We calculated the longitudinal speed of sound and elastic constant C12 of 6 crystals that contain silver with optB88-vdW, using CP2K 2026.2, and list them in the following table.

```
crystal            longitudinal speed of sound (km/s)  C12 (GPa)
LiAgCl2 (R3m)                                     3.1       19.2
LaAg (CsCl type)                                  3.2       48.9
YAg (CsCl type)                                   4.0       56.5
Sc2AgAu (Heusler)                                 4.2       84.0
ScAg (CsCl type)                                  4.5       70.4
AgAsN2 (I-42d)                                    5.1       97.4
```

Crystals with a higher longitudinal speed of sound tend to have a higher elastic constant C12 as well. Compared with Sc2AgAu, ScAg has a higher longitudinal speed of sound (4.5 km/s versus 4.2 km/s) and yet a lower elastic constant C12 (70.4 GPa versus 84.0 GPa). LiAgCl2 sits at the bottom of the elastic constant C12 range with 19.2 GPa, and AgAsN2 at the top with 97.4 GPa.